**Table of band gap and mean nearest-neighbour distance for films that contain bromine**

Using Quantum ESPRESSO 7.5 with PBE, the band gap and mean nearest-neighbour distance were calculated for 12 films that contain bromine. The table shows the results.

| crystal | crystal structure | film | band gap (eV) | mean nearest-neighbour distance (Å) |
|---|---|---|---|---|
| Sr2CuBr2O2(100) | I4/mmm | 4.0 Å | 0.000 | 2.3685 |
| MnPBr(100) | Pca2_1 | 8.8 Å | 0.000 | 2.2972 |
| Ge4Br(0001) | – | 13 Å, H-capped, Br at the surface | 0.000 | 2.4269 |
| CuTe2Br(010) | P2_1/c | 9.6 Å | 0.226 | 2.5060 |
| ZnCdBrN(11-20) | R3m | 5.2 Å | 0.637 | 2.1068 |
| PbSbBrO2(100) | I4mm | 5.9 Å | 1.135 | 2.3678 |
| K2PtBr6(111) | Fm-3m | 18.3 Å | 1.257 | 2.7479 |
| SrBiBrO2(100) | Cmcm | 8.8 Å | 1.322 | 2.4381 |
| KScBr4(010) | Cmmm | 21.2 Å | 2.405 | 2.7565 |
| TlBr(001) | rock salt | 10.2 Å | 2.608 | 3.3060 |
| SrCaBr4(11-20) | R-3m | 10.4 Å | 3.727 | 2.9844 |
| Rb2BrCl(110) | P4/mmm | 11.6 Å | 3.857 | 3.4496 |

In most cases, a crystal with a larger band gap also has a larger mean nearest-neighbour distance. The tendency does not hold for ZnCdBrN(11-20) and Sr2CuBr2O2(100): ZnCdBrN(11-20) has the larger band gap, 0.637 eV against 0.000 eV, but a smaller mean nearest-neighbour distance, 2.1068 Å against 2.3685 Å. Likewise, PbSbBrO2(100) does not fit the pattern when set beside Ge4Br(0001). Its band gap is larger (1.135 eV against 0.000 eV), yet the mean nearest-neighbour distance of PbSbBrO2(100) is smaller than that of Ge4Br(0001), 2.3678 Å against 2.4269 Å.